**Calculated volume per atom, minimum direct gap and density of crystals of space group P3m1**

The table below lists the volume per atom, minimum direct gap and density of 14 crystals of space group P3m1, as calculated with AM05 in SIESTA 5.4.2. Unlike the other columns, the mean atomic mass is determined by the formula alone and was not calculated.

```
crystal    volume per atom (Å³)  minimum direct gap (eV)  mean atomic mass (u)  density (g/cm³)
TiSi3O8                    19.0                     4.40                 21.68            1.892
Mg4SiGeO8                  11.0                     3.74                 23.28            3.518
ScAl2N3                    11.8                     3.01                 23.49            3.313
ZrSi3O8                    20.2                     5.09                 25.29            2.074
ZnBeO2                      9.3                     2.26                 26.60            4.754
BeCdO2                     11.1                     0.72                 38.36            5.740
SiGe2PbO8                  23.0                     0.62                 42.38            3.059
Si3PbC4                    12.2                     1.38                 42.44            5.753
Zn3CdO4                    12.7                     0.27                 46.57            6.069
ScInN2                     14.9                     1.55                 46.95            5.218
Cd4SiGeO8                  13.7                     0.98                 48.45            5.870
Al5InAs6                   24.2                     1.14                 58.27            4.005
AlGa5As6                   23.2                     0.57                 68.76            4.931
ZnCd2SeS2                  24.5                     1.27                 72.22            4.901
```

At the upper end of the range of minimum direct gaps stands ZrSi3O8 with 5.09 eV, and at the lower end Zn3CdO4 with 0.27 eV. A larger minimum direct gap is usually accompanied by a lower mean atomic mass in this table. An exception is ZnCd2SeS2 compared with Zn3CdO4. Its minimum direct gap is larger: 1.27 eV versus 0.27 eV. Its mean atomic mass is higher: 72.22 u versus 46.57 u. Splitting the table into the 4 crystals that contain cadmium and the remainder gives mean minimum direct gaps of 0.81 eV and 2.38 eV, respectively.